Crystals of two elements: calculated mean nearest-neighbour distance and density

This screening covered 15 crystals of two elements. Their mean nearest-neighbour distance and density were computed with r2SCAN in VASP 6.6.1 and are collected in the table. The mean atomic mass column needs no calculation, since it is fixed by the formula of each crystal.

\begin{tabular}{lrrrr}
\hline
crystal & structure & mean nearest-neighbour distance (Å) & density (g/cm³) & mean atomic mass (u) \\
\hline
HfTe2 & Pa-3 & 2.9077 & 8.062 & 144.6 \\
Hf2Ni & I4/mcm & 2.6784 & 13.052 & 138.6 \\
NbW & Cmm2 & 2.7687 & 13.671 & 138.4 \\
MgBi & NiAs type & 3.0559 & 6.938 & 116.6 \\
Cd7Sb & P4/mmm & 3.1261 & 8.231 & 113.6 \\
SbAs & R3m & 2.7289 & 6.168 & 98.3 \\
Ca2Pb & Pnma & 3.2260 & 4.865 & 95.8 \\
CdS & P4\_2/mnm & 2.5181 & 4.486 & 72.2 \\
Al3Ru2 & I4/mmm & 2.5438 & 6.945 & 56.6 \\
TeS3 & R-3c & 2.6555 & 4.302 & 55.9 \\
Si3Sn & P3m1 & 2.4230 & 3.578 & 50.7 \\
YP6 & Pm-3m & 2.3212 & 2.554 & 39.2 \\
TiAl2 & Cmmm & 2.7192 & 3.590 & 33.9 \\
Si7Ge & Pm & 2.3547 & 2.741 & 33.7 \\
VB & Cmcm & 2.0071 & 5.703 & 30.9 \\
\hline
\end{tabular}

On the whole, the higher the mean atomic mass, the larger the mean nearest-neighbour distance. Hf2Ni goes against the trend when set beside Ca2Pb. Its mean atomic mass is higher, 138.6 u against 95.8 u, while its mean nearest-neighbour distance is smaller, 2.6784 Å against 3.2260 Å. Of all the crystals in the table, Ca2Pb has the largest mean nearest-neighbour distance (3.2260 Å) and VB has the smallest mean nearest-neighbour distance (2.0071 Å).